# Crystals of space group P3m1 that contain lead: computed lattice parameter a and density

Using VASP 6.6.1 at the AM05 level, we obtain the lattice parameter a and density of 7 crystals of space group P3m1 that contain lead, listed in the table. We compute the mean atomic mass from the formula rather than from the simulations.

```
crystal,mean atomic mass (u),a (Å),density (g/cm³)
Si5Ge6Pb,65,4.00,4.72
Ge6SnPb,95,4.21,5.91
Si2Ge2PbC,70,3.21,6.37
Sn2PbTe2Se,130,4.41,7.11
CdPb2SeS2,112,4.12,7.54
GeSnPbC,103,3.48,7.64
Pb3TeSeS,143,4.36,8.12
```

Among the crystals, Sn2PbTe2Se reaches the largest lattice parameter a with 4.41 Å, while Si2Ge2PbC shows the smallest lattice parameter a with 3.21 Å. The lattice parameter a and the mean atomic mass tend to move together: where the lattice parameter a is larger, the mean atomic mass is usually higher too. A case that does not fit is the comparison of Si5Ge6Pb (lattice parameter a 4.00 Å, mean atomic mass 65 u) with Si2Ge2PbC (lattice parameter a 3.21 Å, mean atomic mass 70 u), where the larger lattice parameter a is accompanied by a lower mean atomic mass.